Calculated band gap, ionisation energy and surface energy of films with (110) faces

For 6 films with (110) faces, band gap, ionisation energy and surface energy were calculated with PBEsol using SIESTA 5.4.2. The results are given below.

\begin{tabular}{lrrrrr}
\hline
crystal & crystal structure & film & band gap (eV) & ionisation energy (eV) & surface energy (J/m²) \\
\hline
Na2ClF(110) & P4/mmm & 10.6 Å & 5.25 & 6.616 & 0.083 \\
GaAgSe2(110) & I-42d & 8.6 Å & 1.46 & 5.636 & 0.380 \\
CuCl(110) & zinc blende & 3.8 Å & 1.89 & 5.019 & 0.185 \\
Ga3Sb2As(110) & Cmc2\_1 & 8.3 Å & 1.17 & 4.822 & 0.522 \\
MgZnO2(110) & P4/mmm & 6.3 Å & 1.42 & 4.410 & 1.089 \\
BaAlAgH6(110) & F-43m & 10.8 Å & 0.63 & 4.275 & 0.400 \\
\hline
\end{tabular}

The data show a tendency for ionisation energy to increase with band gap: entries with a larger band gap mostly have a higher ionisation energy. CuCl(110) and GaAgSe2(110) do not follow this tendency. CuCl(110) has the larger band gap (1.89 eV against 1.46 eV), but its ionisation energy is lower (5.019 eV against 5.636 eV). Of all entries, Na2ClF(110) shows the highest ionisation energy (6.616 eV) and BaAlAgH6(110) the lowest (4.275 eV).